The table lists the volume per atom and density of 17 crystals that contain gallium, as calculated with PET-MAD-S 1.6 in UPET. Values of mean atomic mass are taken from the formula and were not calculated.

| crystal | mean atomic mass (u) | volume per atom (Å³) | density (g/cm³) |
|---|---|---|---|
| GaPb (CsCl type) | 138.46 | 25.439 | 9.038 |
| Ga2HgSe4 (I-4) | 93.70 | 26.157 | 5.949 |
| Ga3InAs4 (P-4m2) | 77.96 | 24.183 | 5.353 |
| AlGa3In2As6 (Cm) | 76.28 | 24.674 | 5.133 |
| GaCuAsBr (R3m) | 72.02 | 23.250 | 5.144 |
| AlGa5As6 (Cm) | 68.76 | 22.831 | 5.001 |
| Al3Ga5As8 (P3m1) | 64.31 | 22.877 | 4.668 |
| Al3GaSb2AsP (Pm) | 62.51 | 25.322 | 4.099 |
| Ga3InAsP3 (Amm2) | 61.48 | 22.218 | 4.595 |
| GaCuSeS (Cc) | 61.08 | 20.170 | 5.028 |
| Y2GaInS6 (P-6m2) | 55.47 | 23.678 | 3.890 |
| SrLaGaO4 (I4mm) | 51.46 | 13.271 | 6.439 |
| Y2Sc2GaN5 (I4/mmm) | 40.75 | 12.567 | 5.384 |
| Y3Al3Ga2N8 (P3m1) | 37.45 | 13.407 | 4.638 |
| CaGa4O7 (C2/c) | 35.91 | 13.547 | 4.402 |
| GaF3 (ReO3 type) | 31.68 | 13.266 | 3.965 |
| GaAlN2 (I-42d) | 31.18 | 10.902 | 4.749 |

Where the mean atomic mass is higher, the volume per atom is usually larger too. Not all crystals follow this pattern. For GaCuAsBr, the mean atomic mass is 72.02 u and thus higher than the 62.51 u of Al3GaSb2AsP, while the volume per atom of GaCuAsBr (23.250 Å³) is smaller than that of Al3GaSb2AsP (25.322 Å³). The largest volume per atom in the table is found for Ga2HgSe4 (26.157 Å³), the smallest for GaAlN2 (10.902 Å³).

Whether all of these crystals can be made is not shown by calculations of this kind, and some exist only on paper.